Listed below are the calculated minimum direct gap and surface energy of 16 films with (001) faces. The calculations were done with PBEsol in ABINIT.

```
crystal          crystal structure    film  minimum direct gap (eV)  surface energy (J/m²)
LiF(001)                 rock salt  22.0 Å                    7.093                  0.359
AlPO4(001)                    P2_1   4.5 Å                    5.695                  0.468
LiI(001)                 rock salt   5.9 Å                    4.401                  0.101
CsSrBr3(001)                  Pnma   8.1 Å                    4.172                  0.207
ZrHfO4(001)                 P2_1/c   5.4 Å                    3.583                  1.362
LiAlO2(001)               P4_12_12   4.7 Å                    3.500                  1.705
AlN(001)                 rock salt   4.0 Å                    3.099                  1.569
SiGeO4(001)                   P2_1  14.1 Å                    2.906                  1.575
LiGaO2(001)               P4_12_12   9.6 Å                    2.699                  1.441
BaH2(001)                     Pnma   7.8 Å                    2.684                  0.506
CaS(001)                 rock salt   8.5 Å                    2.361                  0.496
BaO(001)                 rock salt  11.2 Å                    2.253                  0.357
Sc4InN5(001)                  I4/m   4.5 Å                    1.423                  1.177
BaTiS4(001)                   C2/c  11.1 Å                    1.304                  0.307
ScInN2(001)               I4_1/amd   9.1 Å                    0.830                  1.094
BaTiAg2Se4(001)               I222  12.6 Å                    0.722                  0.268
```

At the two ends of the range in minimum direct gap are LiF(001), with 7.093 eV, and BaTiAg2Se4(001), with 0.722 eV. In this table, the minimum direct gap and the surface energy show no clear relation to each other. Averaged over the 4 crystals that contain lithium, the minimum direct gap is 4.423 eV. For the others, the mean is 2.586 eV. LiGaO2(001) and BaH2(001) have nearly the same minimum direct gap (2.699 eV and 2.684 eV), but their surface energy differs clearly: 1.441 J/m² for LiGaO2(001) and 0.506 J/m² for BaH2(001).